Computed effective hole mass, effective electron mass and band gap of crystals that contain zinc

We calculated the effective hole mass, effective electron mass and band gap of 15 crystals that contain zinc with GLLB-SC in GPAW. The table gives the values. The geometries came from an earlier relaxation with PBEsol. The mean atomic mass was derived from the formula of each crystal rather than calculated.

| crystal | hole mass (mₑ) | electron mass (mₑ) | band gap (eV) | mean atomic mass (u) |
|---|---|---|---|---|
| Zn3WN4 (Pmc2_1) | 1.7 | 0.939 | 1.5 | 55 |
| Zn2SnS3 (P3m1) | 0.6 | 0.712 | 1.3 | 58 |
| CaZn2P2 (P-3m1) | 0.3 | 0.326 | 1.6 | 47 |
| Zn5PbTe5Se (P3m1) | 0.3 | 0.240 | 0.8 | 104 |
| CaZn3S4 (P3m1) | 0.7 | 0.233 | 3.6 | 46 |
| Mg2Zn3CdS6 (P31m) | 0.6 | 0.229 | 3.9 | 46 |
| Zn2CdS3 (P3m1) | 0.5 | 0.189 | 2.9 | 57 |
| Mg3ZnCd2Se6 (P1) | 0.5 | 0.181 | 2.9 | 70 |
| MgZn5Te3S3 (P3m1) | 0.3 | 0.181 | 1.1 | 69 |
| ZnCd5SeS5 (P2) | 0.4 | 0.159 | 2.3 | 72 |
| ZnHgSnSe4 (I-4) | 0.3 | 0.132 | 1.5 | 100 |
| MgZnCd2Te4 (I-4) | 0.3 | 0.131 | 2.2 | 103 |
| ZnHgS2 (P-4m2) | 0.3 | 0.124 | 1.5 | 83 |
| MgZnHgTe3 (C222_1) | 0.4 | 0.122 | 1.7 | 112 |
| Zn3CdHgTe5 (Cm) | 0.2 | 0.074 | 1.2 | 115 |

The effective electron mass and the mean atomic mass mostly ran in opposite directions: crystals with a larger effective electron mass generally showed a lower mean atomic mass. Against this tendency, Zn5PbTe5Se had a larger effective electron mass than Mg3ZnCd2Se6 (0.240 mₑ against 0.181 mₑ) but a mean atomic mass that was higher (104 u against 70 u).

Likewise, Mg2Zn3CdS6 had a mean atomic mass of 46 u while Zn2SnS3 had one of 58 u, which was higher, even though Zn2SnS3 had the larger effective electron mass (0.712 mₑ against 0.229 mₑ). Zn3WN4 gave the largest effective electron mass of all the crystals listed (0.939 mₑ), and Zn3CdHgTe5 gave the smallest effective electron mass (0.074 mₑ).